Below are electron affinity, ionisation energy and band gap for 14 single layers, as obtained from calculations with PBE in SIESTA 5.4.2. All structures were first relaxed with PBEsol and then used as input.

| crystal | electron affinity (eV) | ionisation energy (eV) | band gap (eV) |
|---|---|---|---|
| Hf2TiSe6 | 5.2 | 5.282 | 0.00 |
| PbP | 4.6 | 5.290 | 0.71 |
| CrClO | 4.8 | 5.473 | 0.72 |
| SnSe | 3.3 | 4.113 | 0.84 |
| SnPbSe2 | 3.1 | 4.107 | 0.96 |
| SnSeS | 5.0 | 5.999 | 1.02 |
| ZrS2 | 5.3 | 6.376 | 1.06 |
| CrCoCl6 | 5.1 | 6.273 | 1.15 |
| PbSe | 3.0 | 4.319 | 1.27 |
| TaNbSe2S2I4 | 3.6 | 5.021 | 1.41 |
| GeP | 3.8 | 5.582 | 1.75 |
| SiP | 3.8 | 5.695 | 1.89 |
| Ga3In3Se4S2 | 3.9 | 5.898 | 1.97 |
| InClO | 4.6 | 7.433 | 2.85 |

The data show a tendency for electron affinity to increase with ionisation energy: entries with a higher ionisation energy mostly have a larger electron affinity. Compared with Hf2TiSe6, Ga3In3Se4S2 has a higher ionisation energy (5.898 eV against 5.282 eV) but a smaller electron affinity (3.9 eV against 5.2 eV), contrary to the tendency. Likewise, SiP has a higher ionisation energy than PbP (5.695 eV against 5.290 eV) and yet an electron affinity that is smaller (3.8 eV against 4.6 eV).